A table of change in volume per atom and distance to the site's neighbours for point defects in crystals that contain tin

We calculated the change in volume per atom and distance to the site's neighbours of 12 point defects in crystals that contain tin with PET-OMAD-S, using UPET 0.3.1, and list them in the table.

| crystal | crystal structure | defect | change in volume (%) | mean distance to neighbours (Å) |
|---|---|---|---|---|
| Zr2SnC | P6_3/mmc | 25% Sc | 0.2 | 2.3014 |
| Sn4As3P | Pm-3m | Sb-doped, cell of 32 atoms | 0.2 | 2.8458 |
| Si5Ge4Sn | Imm2 | C-doped, cell of 50 atoms | −2.4 | 2.0612 |
| Si4Ge5Sn | R3m | Ga-doped, cell of 40 atoms | 0.2 | 2.4215 |
| Ta6GeSn | Pm-3 | As-doped, cell of 32 atoms | −0.1 | 2.8911 |
| LiScSn | half-Heusler | Zn-doped, cell of 24 atoms | 0.1 | 2.7329 |
| PtSn | NiAs type | 6.25% Ag | 0.6 | 2.7840 |
| Si7Sn9 | Cmm2 | 14.3% B | −5.1 | 2.2971 |
| InAg2Sn | P4/mmm | 25% Al | −2.9 | 2.9667 |
| Ca3Hf3Sn2C2 | P-4m2 | 8.33% Ta | −0.8 | 2.2423 |
| SiGe2Sn3 | P3m1 | 25% P | −0.5 | 2.5893 |
| Na2HgSn | F-43m | Au-doped, cell of 32 atoms | −1.7 | 3.0226 |

- At 0.6 %, the change in volume per atom of PtSn with 6.25% Ag is the largest in the table. At the other end stands Si7Sn9 with 14.3% B, whose change in volume per atom of −5.1 % is the smallest.
- Sorting the crystals by distance to the site's neighbours leaves their change in volume per atom without any recognisable pattern.
- For Zr2SnC with 25% Sc and Si7Sn9 with 14.3% B, the distances to the site's neighbours nearly agree at 2.3014 Å and 2.2971 Å, while the changes in volume per atom, 0.2 % and −5.1 %, are clearly apart.